**Comparison of point defects in crystals that contain platinum by change in volume per atom and substitution energy**

All values below come from PET-MAD-S 1.6 calculations in UPET 0.3.1 and give the change in volume per atom and substitution energy of 17 point defects in crystals that contain platinum.

| crystal | crystal structure | defect | change in volume (%) | substitution energy (eV) |
|---|---|---|---|---|
| TiPtSi | Pnma | In-doped, cell of 24 atoms | 2.831 | 2.095 |
| AlPt3 | Cu3Au type | Cd-doped, cell of 32 atoms | 1.058 | 1.893 |
| Al3Pt2 | P-3m1 | In-doped, cell of 45 atoms | 1.157 | 1.290 |
| PdPtSiGe | P2_1/m | Bi-doped, cell of 32 atoms | 2.657 | 1.093 |
| LaPt3Si | P4mm | Ga-doped, cell of 30 atoms | 0.450 | 0.809 |
| NiPt5SiGe3 | Amm2 | Sb-doped, cell of 30 atoms | 1.734 | 0.598 |
| InPt5P | P4/mmm | Cd-doped, cell of 28 atoms | -0.047 | 0.590 |
| HfPtSi2 | Pmn2_1 | Ge-doped, cell of 32 atoms | 0.683 | 0.546 |
| In2Pt | antifluorite | Ge-doped, cell of 24 atoms | -0.997 | 0.523 |
| Al2Pt | antifluorite | Si-doped, cell of 24 atoms | -0.536 | 0.424 |
| PtSb2 | Pa-3 | Si-doped, cell of 48 atoms | -0.953 | 0.387 |
| PtTeSe | P3m1 | S-doped, cell of 27 atoms | -0.624 | 0.095 |
| Li4Ga2PdPt | R3m | Si-doped, cell of 32 atoms | -0.973 | -0.138 |
| BaPtSi3 | I4mm | Sr-doped, cell of 25 atoms | -1.164 | -0.145 |
| PtSi | Pnma | Ga-doped, cell of 32 atoms | 0.227 | -0.305 |
| Al4CuPt3 | R3 | Li-doped, cell of 32 atoms | 0.468 | -0.313 |
| PdPt | R-3m | Li-doped, cell of 32 atoms | -0.592 | -1.851 |

Across the table, substitution energies and changes in volume per atom mostly rise together. Compare Ge-doped In2Pt with Li-doped Al4CuPt3: the substitution energy of Ge-doped In2Pt is higher at 0.523 eV (against -0.313 eV), but its change in volume per atom of -0.997 % is smaller than the 0.468 % of Li-doped Al4CuPt3. Si-doped PtSb2 and Ga-doped PtSi likewise go against the tendency. The substitution energy of Si-doped PtSb2 is higher (0.387 eV against -0.305 eV), while its change in volume per atom is smaller (-0.953 % against 0.227 % for Ga-doped PtSi). Averaged over the 7 crystals that contain silicon, the change in volume per atom is 1.060 %. The others average -0.204 %. Of all entries, In-doped TiPtSi has the largest change in volume per atom, 2.831 %, and Sr-doped BaPtSi3 the smallest, -1.164 %. All defects here carry no charge, and their energies assume exchange of atoms with the pure elements.